Results for crystals of space group Pm-3m: mean nearest-neighbour distance and elastic constant C12

Calculated values of mean nearest-neighbour distance and elastic constant C12 are given below for 11 crystals of space group Pm-3m. All calculations were performed with SevenNet-0 in SevenNet.

| crystal | mean nearest-neighbour distance (Å) | C12 (GPa) |
|---|---|---|
| Sr3InO | 2.822 | 35.6 |
| TaNb3C4 | 2.250 | 151.9 |
| Ca3GeN | 2.616 | 28.1 |
| Mn4N | 2.027 | 192.6 |
| Ta4N | 2.336 | 126.2 |
| Y3InP4 | 2.838 | 48.2 |
| AlCo3C | 2.015 | 161.8 |
| Cr3GaP | 2.288 | 57.9 |
| TiGa3N4 | 2.140 | 154.1 |
| Pd3PtSi8 | 2.524 | 102.0 |
| Ga3InN4 | 2.218 | 206.1 |

Where the elastic constant C12 is higher, the mean nearest-neighbour distance is usually smaller. Not all crystals follow this pattern. For Y3InP4, the elastic constant C12 is 48.2 GPa and thus higher than the 28.1 GPa of Ca3GeN, while the mean nearest-neighbour distance of Y3InP4 (2.838 Å) is larger than that of Ca3GeN (2.616 Å). The mean nearest-neighbour distance is largest for Y3InP4 and smallest for AlCo3C, with values of 2.838 Å and 2.015 Å respectively.